## Calculated minimum direct gaps of crystals of two elements

The calculations used HSE06@PBE as implemented in GPAW 26.7.0. They were carried out for 13 crystals of two elements. The table gives the resulting minimum direct gaps. The calculations used structures relaxed earlier with rev-vdW-DF2. The mean atomic mass is not a result of the calculations. It follows from the formula.

| crystal | structure | minimum direct gap (eV) | mean atomic mass (u) |
|---|---|---|---|
| PbBr2 | P6_3mc | 3.3 | 122.34 |
| WSe2 | P6_3/mmc | 2.0 | 113.93 |
| WSe2 | R3m | 2.1 | 113.93 |
| PbO | Cmce | 2.6 | 111.60 |
| PbO | Pbcm | 3.2 | 111.60 |
| GaTe | P6_3/mmc | 1.1 | 98.66 |
| InBr | Cmcm | 1.7 | 97.36 |
| ZrSe2 | CdI2 type | 2.1 | 83.06 |
| WO2 | P6_3/mmc | 2.3 | 71.95 |
| WO2 | R3m | 2.2 | 71.95 |
| Sb2O3 | Cmcm | 2.4 | 58.30 |
| GeO | Pmn2_1 | 2.7 | 44.31 |
| ZnO | zinc blende | 2.4 | 40.69 |

No clear tendency links the mean atomic mass to the minimum direct gap here. Taken together, the 3 crystals that contain lead average 3.0 eV in minimum direct gap. The remaining crystals average 2.1 eV.